Work function, surface energy and density of states near the Fermi level of films that contain palladium

We calculated the work function, surface energy and density of states near the Fermi level of 16 films that contain palladium with PBEsol in GPAW. The results are collected in the table below.

| crystal | crystal structure | film | work function (eV) | surface energy (J/m²) | DOS within 0.2 eV of the Fermi level (states/eV per atom) |
|---|---|---|---|---|---|
| Pd2Pt(0001) | P-3m1 | 6.7 Å | 5.374 | 1.8 | 2.1 |
| CoNiPd2(110) | Pmm2 | 6.4 Å | 5.176 | 1.9 | 1.3 |
| PdPt5Ge3(010) | Amm2 | 5.9 Å | 5.128 | 1.6 | 0.4 |
| PdRh(110) | P4/mmm | 5.8 Å | 5.104 | 2.3 | 1.9 |
| Pd3B(001) | Pnma | 7.2 Å | 5.007 | 1.7 | 0.4 |
| Pd8Mo(110) | I4/mmm | 11.6 Å | 4.970 | 1.8 | 1.0 |
| NiPd2IrGe2(001) | P-4m2 | 6.4 Å | 4.789 | 1.4 | 0.7 |
| PdSi(010) | Pnma | 3.5 Å | 4.666 | 1.6 | 0.5 |
| LuPd3(111) | Cu3Au type | 6.9 Å | 4.437 | 1.7 | 0.6 |
| PdBi(10-10) | NiAs type | 7.4 Å | 4.380 | 0.8 | 0.8 |
| Pd2SiGe(010) | Pmc2_1 | 18.5 Å | 4.373 | 1.8 | 0.4 |
| LiInAgPd(110) | F-43m | 6.8 Å | 4.255 | 1.1 | 0.5 |
| LiPd2Bi(110) | Heusler | 6.8 Å | 4.118 | 0.8 | 0.4 |
| SrPdPtAs2(110) | P4/nmm | 8.9 Å | 3.981 | 0.8 | 0.4 |
| BaPd2As2(100) | I4/mmm | 4.4 Å | 3.461 | 0.7 | 0.5 |
| La2CdPd4Pb(10-10) | P-3m1 | 12.1 Å | 3.380 | 1.3 | 0.6 |

Among these crystals, the surface energy ranges from 0.7 J/m² for BaPd2As2(100) to 2.3 J/m² for PdRh(110). Crystals with a higher surface energy mostly have a larger work function as well. This is a tendency, not a strict rule. Compare Pd2SiGe(010) and PdPt5Ge3(010). Pd2SiGe(010) has the higher surface energy, 1.8 J/m² against 1.6 J/m². Its work function, however, is smaller: 4.373 eV against 5.128 eV.